**Calculated defect formation energy, maximum shift of a host atom and density of states near the Fermi level of point defects in crystals that contain tantalum**

Calculations with PBE in VASP gave the defect formation energy, maximum shift of a host atom and density of states near the Fermi level shown here. The set covers 13 point defects in crystals that contain tantalum.

<table>
<tr><th>crystal</th><th>crystal structure</th><th>defect</th><th>defect formation energy (eV)</th><th>max. shift of a host atom (Å)</th><th>DOS within 0.4 eV of the Fermi level (states/eV per atom)</th></tr>
<tr><td>Ta2NbC3</td><td>I4/mmm</td><td>Nb-on-Ta antisite, cell of 30 atoms</td><td>0.05</td><td>0.0</td><td>0.32</td></tr>
<tr><td>Zr2TaNbN4</td><td>P-6m2</td><td>Ta-on-Nb antisite, cell of 32 atoms</td><td>0.07</td><td>0.0</td><td>0.38</td></tr>
<tr><td>TaC</td><td>rock salt</td><td>N interstitial, cell of 33 atoms</td><td>4.07</td><td>0.3</td><td>0.29</td></tr>
<tr><td>TaMo3N4</td><td>P-3m1</td><td>Mo-on-Ta antisite, cell of 32 atoms</td><td>0.80</td><td>0.0</td><td>0.40</td></tr>
<tr><td>TaCoSb</td><td>half-Heusler</td><td>Co-on-Ta antisite, cell of 24 atoms</td><td>-1.13</td><td>0.1</td><td>0.79</td></tr>
<tr><td>TaW3N4</td><td>Amm2</td><td>N vacancy (next to 1 Ta and 5 W), cell of 23 atoms</td><td>0.28</td><td>0.1</td><td>0.35</td></tr>
<tr><td>TaN</td><td>WC type</td><td>H interstitial, cell of 37 atoms</td><td>1.12</td><td>0.1</td><td>0.07</td></tr>
<tr><td>ScTaMo4</td><td>F-43m</td><td>Mo-on-Ta antisite, cell of 24 atoms</td><td>0.76</td><td>0.0</td><td>0.59</td></tr>
<tr><td>Ta2W</td><td>P4/mmm</td><td>W vacancy, cell of 23 atoms</td><td>3.03</td><td>0.0</td><td>0.98</td></tr>
<tr><td>Hf2TaNbN4</td><td>P3m1</td><td>Nb vacancy, cell of 31 atoms</td><td>2.17</td><td>0.1</td><td>0.31</td></tr>
<tr><td>Ta2N</td><td>P-31m</td><td>O interstitial, cell of 28 atoms</td><td>-1.51</td><td>0.1</td><td>0.42</td></tr>
<tr><td>Ti3TaSi4</td><td>Pmmm</td><td>Si vacancy (site 1 of 2), cell of 31 atoms</td><td>1.99</td><td>0.1</td><td>0.68</td></tr>
<tr><td>Ti2TaNbRu4</td><td>P4/mmm</td><td>Nb vacancy, cell of 31 atoms</td><td>0.70</td><td>0.1</td><td>0.52</td></tr>
</table>

The maximum shift of a host atom and the defect formation energy show no clear relation in this table. The defect formation energy is highest for the N interstitial in TaC and lowest for the O interstitial in Ta2N. The two values are 4.07 eV and -1.51 eV. Each defect is neutral. Its energy counts atoms as exchanged with the pure elements.